## Calculated surface energy and work function of films with (010) faces

We collect here the surface energy and work function of 15 films with (010) faces. Each value was computed with PBE using SIESTA 5.4.2.

| crystal | crystal structure | film | surface energy (J/m²) | work function (eV) |
|---|---|---|---|---|
| FeCoB2(010) | P2_1/m | 9.0 Å | 3.171 | 4.850 |
| FeNiB2(010) | Amm2 | 8.7 Å | 3.070 | 4.371 |
| Zr2HfN3(010) | Pmmn | 6.9 Å | 1.473 | 2.025 |
| WMoSi4(010) | Pmmn | 15.7 Å | 2.511 | 4.415 |
| W2Si3Ge(010) | Amm2 | 4.6 Å | 2.075 | 4.529 |
| Ba2Ge(010) | Pnma | 8.2 Å | 0.628 | 0.796 |
| TaNbP2(010) | Cm | 6.7 Å | 2.684 | 4.546 |
| TaWMo(010) | Fmm2 | 4.6 Å | 2.964 | 4.220 |
| HfPdSi(010) | Pnma | 7.8 Å | 2.342 | 4.073 |
| CaZrSi2(010) | Amm2 | 10.2 Å | 1.593 | 3.033 |
| Ni2SiGe(010) | Pmc2_1 | 5.7 Å | 2.025 | 4.125 |
| FeNi(010) | Cmmm | 16.1 Å | 2.568 | 4.138 |
| NiSi(010) | Pmmn | 8.2 Å | 1.772 | 4.628 |
| WMo(010) | Cmmm | 11.2 Å | 3.186 | 4.228 |
| TiAl4Cu(010) | Amm2 | 5.9 Å | 1.589 | 4.001 |

- The data show a tendency for the surface energy and the work function to move together. A crystal with a higher surface energy mostly has a larger work function.
- A counterexample is found in TaWMo(010) and NiSi(010). With 2.964 J/m² against 1.772 J/m², TaWMo(010) has the higher surface energy. With 4.220 eV against 4.628 eV, its work function is still smaller than that of NiSi(010).
- Averaged over the 3 crystals that contain iron, the surface energy is 2.936 J/m². For the rest of the table the mean is 2.070 J/m².